We calculated mean nearest-neighbour distance and density for 12 crystals of space group P4mm. The runs used PBE in VASP. Results are in the table. Unlike the other columns, mean atomic mass is not a calculated value. It is set by the formula.

```
crystal,mean nearest-neighbour distance (Å),mean atomic mass (u),density (g/cm³)
Ga2InAsP2,2.53,65.19,5.4
TiTaNbRu9,2.73,102.61,11.7
MoTeO6,1.86,39.94,4.7
LaCeTa2SeS,2.82,125.33,8.3
CoCu2Pt,2.56,95.28,12.4
Ta3NbS10,2.33,68.31,3.3
K2TaVO6,2.03,40.61,4.5
Rb3K3Ag2O2,2.96,62.14,3.0
InCuO2,2.08,52.59,6.6
Mn6ZnHgCN,2.11,62.16,8.4
Au3Pt3Mo2,2.79,171.01,17.2
Ti2TaAl11Ni2,2.70,43.18,4.8
```

Sorting by mean atomic mass roughly sorts by mean nearest-neighbour distance too. A higher mean atomic mass mostly means a larger mean nearest-neighbour distance. Compare CoCu2Pt and Rb3K3Ag2O2. Mean atomic mass: 95.28 u and 62.14 u. Mean nearest-neighbour distance: 2.56 Å and 2.96 Å. So CoCu2Pt has the higher mean atomic mass but the smaller mean nearest-neighbour distance.

Ta3NbS10 and Ti2TaAl11Ni2 are another exception. Ta3NbS10 has the higher mean atomic mass (68.31 u against 43.18 u), but its mean nearest-neighbour distance is smaller (2.33 Å against 2.70 Å). Rb3K3Ag2O2 and Mn6ZnHgCN have nearly the same mean atomic mass (62.14 u and 62.16 u). Their mean nearest-neighbour distance differs clearly: 2.96 Å against 2.11 Å. The mean nearest-neighbour distance ranges from 1.86 Å for MoTeO6 to 2.96 Å for Rb3K3Ag2O2.